**Calculated densities of states near the Fermi level for crystals of space group Pmm2**

We look at 10 crystals of space group Pmm2. Their densities of states near the Fermi level were calculated with PBEsol. The code was VASP. Geometry: relaxed with r2SCAN before the calculations shown here. Mean atomic mass comes from the formula alone. No calculation is needed.

| crystal | DOS within 0.2 eV of the Fermi level (states/eV per atom) | mean atomic mass (u) |
|---|---|---|
| Zn3Ag3Ge2 | 0.329 | 83.13 |
| Ag5AuSn2 | 0.297 | 121.72 |
| Zn3Ga2Ag3 | 0.220 | 82.40 |
| Zn3Ag3Sn2 | 0.296 | 94.65 |
| InAg6Sn | 0.311 | 110.09 |
| Zn3Ag3Pb2 | 0.329 | 116.77 |
| TaNbWMoN4 | 0.397 | 76.21 |
| Zn3Ag3Si2 | 0.322 | 71.99 |
| CuAg5Sn2 | 0.288 | 105.04 |
| Ag5PdSn2 | 0.288 | 110.40 |

Is mean atomic mass related to density of states near the Fermi level in this table? Not in any clear way. Compare Ag5AuSn2 and Zn3Ag3Sn2. The density of states near the Fermi level is almost equal (0.297 states/eV per atom, 0.296 states/eV per atom). The mean atomic mass is not (121.72 u, 94.65 u).